This table gathers calculated values of volume per atom and elastic constant C44 for 7 crystals of space group P-43m. The calculations used PBE and were run in GPAW 26.7.0.

```
crystal     volume per atom (Å³)  C44 (GPa)
Sn3As4                     28.73      26.38
Cd4TeSe3                   31.07      20.88
Ta4GeC3                    16.39       4.03
NbCu3S4                    21.39      17.92
NaLi4Ag3S4                 18.52      15.54
Li3SbTe4                   39.88       2.43
Si7Sn                      22.14      63.70
```

No clear trend links the elastic constant C44 to the volume per atom within this table. Among these crystals, Si7Sn has the highest elastic constant C44 (63.70 GPa) and Li3SbTe4 the lowest (2.43 GPa).